Below are 6 films with (110) faces. For each one the electron affinity and band gap were calculated with PBE+D3, using GPAW 26.7.0. The structures used here come from an earlier relaxation with LDA.

```
crystal       crystal structure                    film  electron affinity (eV)  band gap (eV)
B5As2P3(110)                  –  8 Å, As at the surface                     4.8           0.37
BP(110)                       –   8 Å, P at the surface                     5.2           0.46
B5P3N2(110)                   –   8 Å, N at the surface                     4.5           0.48
InP(110)            zinc blende                   6.2 Å                     4.6           0.56
InAs(110)           zinc blende                   8.5 Å                     4.0           0.92
LiSi2N3(110)             Cmc2_1                   9.1 Å                     1.8           3.66
```

BP(110) has the largest electron affinity in the table, 5.2 eV. The smallest electron affinity belongs to LiSi2N3(110), with 1.8 eV. As a rule, the band gap is smaller in the crystals whose electron affinity is larger. The rule is not strict. Not every pair follows the trend. Take BP(110) and B5As2P3(110), with an electron affinity of 5.2 eV and 4.8 eV. The band gap values are 0.46 eV and 0.37 eV. So the band gap of BP(110) is larger, against the trend.